The table below lists the mean nearest-neighbour distance and density of states near the Fermi level of 12 crystals that contain oxygen. All values were calculated with r2SCAN in the unnamed code.

\begin{tabular}{lrr}
\hline
crystal & mean nearest-neighbour distance (Å) & DOS within 0.2 eV of the Fermi level (states/eV per atom) \\
\hline
ZnCuO2 (C2/m) & 2.0952 & 0.56 \\
Zr3O2 (R-3c) & 2.2567 & 0.19 \\
ZnCuPb2O4 (P4/mmm) & 2.0206 & 0.10 \\
AgBiO3 (R-3) & 2.1631 & 0.65 \\
LuYTi2O6 (P4/mmm) & 2.0787 & 0.37 \\
Zr2NbO6 (P-3m1) & 2.1723 & 0.67 \\
BaSrHfNbO6 (F-43m) & 2.2092 & 0.23 \\
SrMgOsO4 (I4mm) & 1.9915 & 0.37 \\
CoNiO2 (R-3m) & 1.8289 & 0.20 \\
V4C3O (R-3m) & 2.0431 & 0.51 \\
AlMoO4 (Cmmm) & 1.8948 & 0.20 \\
SrTaO3 (cubic perovskite) & 2.1825 & 0.23 \\
\hline
\end{tabular}

For this set of crystals, the mean nearest-neighbour distance does not follow the density of states near the Fermi level in any obvious way. The density of states near the Fermi level ranges from 0.10 states/eV per atom for ZnCuPb2O4 to 0.67 states/eV per atom for Zr2NbO6.